Crystals that contain hafnium: Fermi velocities

Below are Fermi velocities of 14 crystals that contain hafnium, calculated with r2SCAN using Quantum ESPRESSO 7.5. The structures used here had earlier been relaxed with PBEsol. Mean atomic masses come straight from the formulas, not from the calculations.

| crystal | mean atomic mass (u) | mean Fermi velocity (×10⁵ m/s) |
|---|---|---|
| HfNbCN (P4/mmm) | 74.35 | 8.36 |
| HfNbN2 (P-6m2) | 74.85 | 4.69 |
| HfMoN2 (P4/mmm) | 75.61 | 5.05 |
| Li2HfTa (Pmm2) | 93.33 | 4.81 |
| HfMoN (P3m1) | 96.15 | 5.98 |
| HfN (NiAs type) | 96.25 | 7.33 |
| HfN (zinc blende) | 96.25 | 7.71 |
| HfNbNi2 (P4/mmm) | 97.20 | 3.58 |
| HfMoSi (P3m1) | 100.84 | 4.11 |
| HfTiMo2 (P2/m) | 104.56 | 4.29 |
| HfCrMo2 (P2/m) | 105.60 | 4.54 |
| Hf2VCo (P4/mmm) | 116.71 | 3.25 |
| Hf2VRh (P4/mmm) | 127.71 | 3.42 |
| ZrHf (WC type) | 134.86 | 3.67 |

The highest Fermi velocity in the table belongs to HfNbCN, at 8.36 ×10⁵ m/s, and the lowest to Hf2VCo, at 3.25 ×10⁵ m/s. On the whole, mean atomic mass runs against Fermi velocity: where the Fermi velocity is higher, the mean atomic mass tends to be lower. The trend does not hold for HfN (zinc blende) and HfNbN2. Although the Fermi velocity of HfN (zinc blende) is higher (7.71 ×10⁵ m/s versus 4.69 ×10⁵ m/s), its mean atomic mass is higher (96.25 u versus 74.85 u). The tendency also fails for HfCrMo2 and HfNbNi2. Although HfCrMo2 has the higher Fermi velocity of the two (4.54 ×10⁵ m/s versus 3.58 ×10⁵ m/s), its mean atomic mass is higher: 105.60 u against 97.20 u. For the 6 entries that contain nitrogen, the mean Fermi velocity comes to 6.52 ×10⁵ m/s, while the rest come to 3.96 ×10⁵ m/s.